The following table summarises calculated Debye temperature, Young's modulus, effective electron mass and longitudinal speed of sound for 12 crystals that contain zinc, obtained with PBEsol in VASP.

| crystal | structure | elastic Debye temperature (K) | Young's modulus (GPa) | electron mass (mₑ) | longitudinal speed of sound (km/s) |
|---|---|---|---|---|---|
| ZnCdTe2 | P-4m2 | 187.4 | 47.86 | 0.07 | 3.47 |
| ZnCd3Te2S2 | Cmm2 | 199.8 | 47.64 | 0.07 | 3.75 |
| ZnCd3Se4 | P-43m | 201.5 | 48.89 | 0.06 | 3.77 |
| MgZnCd4S6 | P3m1 | 243.1 | 50.72 | 0.15 | 4.50 |
| Zn4Te2SeS | Amm2 | 257.1 | 70.06 | 0.10 | 4.20 |
| Cs2ZnS2O6 | R-3m | 272.6 | 49.33 | 0.52 | 3.61 |
| SrZnNF | P4/nmm | 318.4 | 78.18 | 0.28 | 4.76 |
| K2ZnH4 | I4/mmm | 365.5 | 43.29 | 0.36 | 4.40 |
| Ba2ZnWO6 | Fm-3m | 399.6 | 164.17 | 1.44 | 5.40 |
| MgZnW2O8 | P2 | 436.4 | 164.90 | 1.71 | 5.65 |
| ZnCdSi2O6 | R3 | 519.5 | 163.01 | 0.31 | 6.33 |
| Mg3ZnO4 | Pm-3m | 781.1 | 273.76 | 0.27 | 8.44 |

The effective electron mass and the Debye temperature broadly rise together. Where the effective electron mass is larger, the Debye temperature is usually higher too. Comparing Cs2ZnS2O6 with Mg3ZnO4 shows a departure from the tendency: Cs2ZnS2O6 has the larger effective electron mass (0.52 mₑ versus 0.27 mₑ) but the lower Debye temperature (272.6 K versus 781.1 K). Taking the 5 crystals that contain oxygen as one group, their mean effective electron mass comes to 0.85 mₑ, against 0.16 mₑ for all other crystals in the table.